Volume per atom and formation energy of crystals of space group P-6m2 that contain nitrogen

Listed: 16 crystals of space group P-6m2 that contain nitrogen, with their volume per atom and formation energy from PBE+D3(BJ) calculations in VASP.

\begin{tabular}{lrr}
\hline
crystal & volume per atom (Å³) & formation energy (eV/atom) \\
\hline
B4PN3 & 10.693 & -0.26 \\
InB7N8 & 10.765 & 0.13 \\
MgGeN2 & 11.092 & -0.26 \\
B2SbN3 & 12.005 & 0.03 \\
AlP5N6 & 12.713 & 0.30 \\
B4SbN3 & 12.760 & 1.22 \\
MgSnN2 & 12.973 & -0.34 \\
BePbN2 & 14.439 & 1.24 \\
Ga3AlN4 & 15.289 & -0.32 \\
InN & 15.832 & 0.36 \\
Ga6PN5 & 16.907 & 0.22 \\
NbMoI2N2 & 16.949 & 0.09 \\
AlGa3B4Sb4N4 & 16.952 & 0.55 \\
InBPN & 17.016 & 0.40 \\
CaScH2N & 18.014 & -0.51 \\
AlIn3N4 & 18.509 & 0.31 \\
\hline
\end{tabular}

There is no clear relation between the volume per atom and the formation energy of these crystals.